### Gap between filled and empty levels and change in volume per atom calculated for point defects in crystals that contain oxygen

The following table gathers 6 point defects in crystals that contain oxygen. For each of them, the gap between filled and empty levels and change in volume per atom were obtained by calculation with PBEsol0 in the unnamed code.

| crystal | crystal structure | defect | gap between filled and empty levels (eV) | change in volume (%) |
|---|---|---|---|---|
| CaGe2O5 | Pbam | Se-doped, cell of 32 atoms | 3.47 | 6.036 |
| BaO | NiAs type | As-doped, cell of 48 atoms | 2.01 | 3.419 |
| CaHf2PbO6 | Imm2 | Sr-doped, cell of 40 atoms | 5.19 | 0.747 |
| BaZrO3 | cubic perovskite | H-doped, cell of 40 atoms | 0.00 | 0.162 |
| Ti3PbO7 | P2_1/m | Ag-doped, cell of 44 atoms | 1.73 | −0.713 |
| BaBiO3 | C2/m | 12.5% As | 1.70 | −2.571 |

The change in volume per atom spans a range from −2.571 % for BaBiO3 with 12.5% As up to 6.036 % for Se-doped CaGe2O5. As a broad tendency, the crystals with the larger gap between filled and empty levels are also those with the larger change in volume per atom, but the tendency admits exceptions. Exceptions exist, and Sr-doped CaHf2PbO6 and Se-doped CaGe2O5 provide one. Although Sr-doped CaHf2PbO6 has the larger gap between filled and empty levels of the two, 5.19 eV against 3.47 eV, its change in volume per atom of 0.747 % is smaller than that of Se-doped CaGe2O5, 6.036 %.